**Defect formation energy and maximum shift of a host atom: results for point defects in crystals that contain chlorine**

This table covers 11 point defects in crystals that contain chlorine. Listed are defect formation energy and maximum shift of a host atom, calculated at the PBEsol level with Quantum ESPRESSO.

\begin{tabular}{lrrrr}
\hline
crystal & crystal structure & defect & defect formation energy (eV) & max. shift of a host atom (Å) \\
\hline
K4NaCl5 & C2/m & Li interstitial, cell of 31 atoms & 1.501 & 0.408 \\
CuRh2N2Cl2 & R3m & Rh-on-Cu antisite (3-fold site), cell of 28 atoms & 0.296 & 0.246 \\
CsScBr2Cl & Cmmm & Sc vacancy, +2.25\% biaxial strain in the (110) plane, cell of 29 atoms & -0.807 & 0.204 \\
NaAgBrCl & R3m & Br-on-Ag antisite, cell of 28 atoms & 0.886 & 0.582 \\
PbCl2 & fluorite & Pb vacancy, cell of 23 atoms & 1.806 & 0.151 \\
CsKHCl & P4mm & H vacancy, cell of 31 atoms & 0.797 & 0.714 \\
Cs2SbCl6 & I4\_1/amd & Cs vacancy, cell of 35 atoms & 4.028 & 0.111 \\
K2WCl6 & Fm-3m & Cl interstitial, cell of 37 atoms & 2.933 & 0.106 \\
Sr3AsCl3 & Pm-3m & H interstitial, cell of 29 atoms & 1.089 & 0.128 \\
Na2BrCl & P4/mmm & Li interstitial, cell of 33 atoms & 1.397 & 0.472 \\
Y2PCl3 & P4/mmm & Cl vacancy (4-fold site), cell of 23 atoms & 4.823 & 0.078 \\
\hline
\end{tabular}

At the top of the maximum shift of a host atom range is the H vacancy in CsKHCl with 0.714 Å. At the bottom is the Cl vacancy in Y2PCl3 with 0.078 Å. Maximum shift of a host atom generally runs against defect formation energy: crystals whose defect formation energy is higher mostly have a smaller maximum shift of a host atom. The tendency does not hold for the Br-on-Ag antisite in NaAgBrCl and the Sc vacancy in CsScBr2Cl. With defect formation energy values of 0.886 eV and −0.807 eV, the maximum shift of a host atom of the Br-on-Ag antisite in NaAgBrCl is larger: 0.582 Å against 0.204 Å.

Energies are for neutral defects, referenced to the pure elements as the source and sink of atoms.